The table below lists the bulk modulus, Young's modulus and maximum zone-centre phonon frequency without LO shift of 16 crystals of space group P2/m, which I calculated with MACE-MPA-0 in MACE.

```
crystal,bulk modulus (GPa),Young's modulus (GPa),"max. phonon at Γ, no LO shift (cm⁻¹)"
MnFeB8,241,457.50,830
Ta3RhO8,112,126.10,675
InAg7O4,40,8.45,496
MgCoPt2O4,130,153.86,491
Al8CoNi4Pt,145,199.16,364
CrAgWS4,45,36.96,356
NaV2S4,35,48.75,331
AlCu5,128,115.90,290
Fe7Co,212,258.08,272
Ni5Pd3,184,203.41,262
Pb6SeS5,49,62.42,260
La2Mn3Ir3Ge4,112,146.87,253
WMo7,317,310.79,236
Fe3WSb4,104,124.78,216
Zr2HfSnTe8,10,18.54,169
AgAu2Pt,142,95.84,158
```

I obtain the highest Young's modulus for MnFeB8, with 457.50 GPa, and the lowest for InAg7O4, with 8.45 GPa. There is a general tendency for the Young's modulus to be higher when the bulk modulus is higher. The tendency does not hold for AgAu2Pt and La2Mn3Ir3Ge4. The bulk modulus of AgAu2Pt is higher (142 GPa, against 112 GPa for La2Mn3Ir3Ge4). Its Young's modulus is lower (95.84 GPa, against 146.87 GPa). Of the crystals in the table, 3 contain iron. Their mean Young's modulus is 280.12 GPa, while that of the others is 117.47 GPa.